In this section I turn to 8 crystals of space group Pm-3. Their lattice parameter a and electron mean free path at 300 K, as listed below, come from calculations with PBEsol that I carried out in the unnamed code.

| crystal | a (Å) | electron mean free path at 300 K (nm) |
|---|---|---|
| TiW7 | 5.028 | 4.9 |
| IrW7 | 4.998 | 3.7 |
| CuPtMo6 | 4.911 | 3.8 |
| W7Mo | 5.028 | 11.0 |
| AgPtMo6 | 4.969 | 2.7 |
| TaW7 | 5.058 | 7.9 |
| IrMo7 | 4.965 | 3.4 |
| Ta7Ir | 5.175 | 2.3 |

Of the crystals in the table, Ta7Ir has the largest lattice parameter a, 5.175 Å, and CuPtMo6 the smallest, 4.911 Å. I can see no clear relation between lattice parameter a and electron mean free path at 300 K in this table. The 4 crystals that contain molybdenum have a mean lattice parameter a of 4.968 Å, the others one of 5.065 Å.